# Films with (100) faces: surface energy and mean nearest-neighbour distance

The table below contains 10 films with (100) faces. For each of them it gives the surface energy and mean nearest-neighbour distance, which were calculated with rigid-ion Morse using LAMMPS.

| crystal | crystal structure | film | surface energy (J/m²) | mean nearest-neighbour distance (Å) |
|---|---|---|---|---|
| Li2SnO3(100) | Cmc2_1 | 15.1 Å | 0.70 | 1.919 |
| ZrGeO4(100) | I-4m2 | 5.8 Å | 1.81 | 1.852 |
| SnO2(100) | Pbcn | 9.6 Å | 2.64 | 1.984 |
| BaCaZr2O6(100) | Imm2 | 8.9 Å | 2.01 | 2.164 |
| MgCo3O4(100) | C2/m | 14.3 Å | 2.51 | 2.028 |
| MgZnO2(100) | Cmmm | 15.7 Å | 2.90 | 1.925 |
| ZrTiO4(100) | Pmn2_1 | 5.8 Å | 0.63 | 1.826 |
| TiSnO4(100) | Pmn2_1 | 6.2 Å | 2.06 | 1.846 |
| Mg5ZnO6(100) | C2/m | 13.6 Å | 2.00 | 2.074 |
| Ca2SnO4(100) | Pbam | 8.6 Å | 1.70 | 2.113 |

The surface energy ranges from 0.63 J/m² for ZrTiO4(100) to 2.90 J/m² for MgZnO2(100). The mean nearest-neighbour distance does not follow the surface energy in any clear way here. If the table is split into the 3 crystals that contain magnesium and the rest, the mean surface energy is 2.47 J/m² for the first group and 1.65 J/m² for the second.